These are calculated values, not measured ones: bulk modulus and shear modulus for 8 crystals that contain zirconium, computed with rigid-ion Morse using LAMMPS 22 Jul 2025.

\begin{tabular}{lrrr}
\hline
crystal & structure & bulk modulus (GPa) & shear modulus (GPa) \\
\hline
MgZr2O5 & Cmcm & 162 & 68.7 \\
BaCaZr2O6 & Cmcm & 166 & 92.0 \\
Ba2SrZrTi2O9 & P-3m1 & 167 & 89.7 \\
Sr3ZrTi2O9 & P4/mmm & 173 & 101.4 \\
BaSrZr2O6 & Fm-3m & 181 & 102.8 \\
ZrZn2GeO6 & R3 & 215 & 106.9 \\
ZrGeO4 & P-42\_1m & 266 & 140.2 \\
ZrSiGe2O8 & Pmmm & 283 & 129.1 \\
\hline
\end{tabular}

There is a tendency for the shear modulus to be higher where the bulk modulus is higher. The trend breaks for Ba2SrZrTi2O9 and BaCaZr2O6. Although Ba2SrZrTi2O9 has the higher bulk modulus of the two (167 GPa and 166 GPa), its shear modulus is lower, at 89.7 GPa against 92.0 GPa. For the 3 crystals that contain germanium, the mean bulk modulus comes to 255 GPa, compared with 170 GPa for all other entries.